The table lists formation energy and mean nearest-neighbour distance for 14 crystals of space group Ima2, calculated with PET-OMAD-S in UPET. The mean atomic mass follows directly from the formula of each crystal and is not a result of the calculations.

| crystal | formation energy (eV/atom) | mean nearest-neighbour distance (Å) | mean atomic mass (u) |
|---|---|---|---|
| YAlN2 | −1.294 | 2.00 | 36.0 |
| HfSnN2 | −0.844 | 2.08 | 81.3 |
| ZrSnN2 | −0.791 | 2.09 | 59.5 |
| HfMoSi | −0.585 | 2.61 | 100.8 |
| ZrWSi | −0.479 | 2.62 | 101.0 |
| Al2GaInAsP3 | −0.394 | 2.40 | 50.8 |
| ZrHfAl | −0.283 | 2.79 | 98.9 |
| ZrWGe | −0.276 | 2.66 | 115.9 |
| In2AsP | −0.195 | 2.57 | 83.9 |
| GaInSb2 | −0.084 | 2.70 | 107.0 |
| GeSnN2 | −0.034 | 1.95 | 54.8 |
| ZrWC | −0.005 | 2.39 | 95.7 |
| ZnGeN2 | 0.114 | 1.86 | 41.5 |
| SnCN2 | 0.646 | 1.68 | 39.7 |

SnCN2 has the smallest mean nearest-neighbour distance in the table, at 1.68 Å. The largest mean nearest-neighbour distance, 2.79 Å, is found for ZrHfAl. Where the mean nearest-neighbour distance is larger, the mean atomic mass is mostly higher as well.

The tendency does not hold in every case. Compare Al2GaInAsP3 and HfSnN2: the former has the larger mean nearest-neighbour distance (2.40 Å against 2.08 Å), but its mean atomic mass is lower (50.8 u against 81.3 u). The comparison of YAlN2 with ZnGeN2 is also not in line with the tendency: YAlN2 has the larger mean nearest-neighbour distance of the two (2.00 Å for YAlN2, 1.86 Å for ZnGeN2), and nevertheless its mean atomic mass is lower (36.0 u for YAlN2, 41.5 u for ZnGeN2). In ZrWC 2.39 Å, ZrWSi 2.62 Å, ZrWGe 2.66 Å, only one element changes, and the mean nearest-neighbour distance increases with each step down its group. Al2GaInAsP3 and ZrWC have nearly the same mean nearest-neighbour distance (2.40 Å and 2.39 Å), but their mean atomic mass differs clearly: 50.8 u and 95.7 u.